This table contains 13 crystals that contain bromine. Their band gaps were not taken from experiment but calculated with PBE in GPAW 26.7.0. The geometries are those obtained from an earlier relaxation with LDA. The mean atomic mass listed in the table follows from the formula of each crystal rather than from the computed results.

```
crystal       structure  mean atomic mass (u)  band gap (eV)
CsPbBr3          I4/mcm                115.96          1.539
Cs2TiI5Br          I4mm                114.23          0.676
CuSbBr4            P2/m                 84.15          0.786
Cs2TiI2BrCl3         Cm                 83.75          0.638
Zn2IBr3           P-6m2                 82.90          0.000
Cu2IBr3           P-6m2                 82.28          0.000
Co2IBr3           P-6m2                 80.75          0.000
Ca2IBr3           P-6m2                 74.46          3.389
Zn2AsBr             R3m                 71.40          0.000
Cs2TiBrCl5         I4mm                 63.43          1.826
Cu2BrN               C2                 55.25          0.000
NbCu2BrN2         P-6m2                 54.65          0.000
Na2BrCl            R-3m                 40.33          4.565
```

A mean band gap of 2.343 eV is obtained for the 3 crystals that contain chlorine, compared with 0.639 eV for the others. The mean atomic mass and the band gap appear to be unrelated for the crystals listed here.

Calculated band gaps from PBE usually fall below the measured ones.